# Volume per atom, density and formation energy of crystals that contain selenium

The volume per atom, density and formation energy given here for 8 crystals that contain selenium were obtained by calculation, using PBEsol as implemented in VASP. The column with the mean atomic mass is derived from the formula of each crystal rather than calculated.

| crystal | structure | volume per atom (Å³) | density (g/cm³) | formation energy (eV/atom) | mean atomic mass (u) |
|---|---|---|---|---|---|
| Be3CdSeS3 | Amm2 | 17.431 | 3.746 | -0.767 | 39.32 |
| SrMoSe4 | I4_1/a | 28.634 | 4.827 | -0.704 | 83.24 |
| Zn6TeSe3S2 | Cm | 22.134 | 5.132 | -0.650 | 68.41 |
| Sn2Pb3Se4S | Cm | 26.998 | 7.424 | -0.499 | 120.70 |
| Cd3HgSe4 | Pm | 28.452 | 6.228 | -0.462 | 106.71 |
| Cd4HgTe3Se2 | Imm2 | 31.800 | 6.219 | -0.390 | 119.10 |
| Pb8Te7Se | Fmm2 | 33.225 | 8.214 | -0.351 | 164.36 |
| ZnCu2GeTeSe3 | P1 | 22.678 | 5.763 | -0.282 | 78.70 |

In most cases, a crystal whose volume per atom is larger also has a mean atomic mass that is higher, although there are exceptions. Compare SrMoSe4 with Sn2Pb3Se4S. Although SrMoSe4 has the larger volume per atom (28.634 Å³, against 26.998 Å³ for Sn2Pb3Se4S), its mean atomic mass of 83.24 u is lower than the 120.70 u of Sn2Pb3Se4S.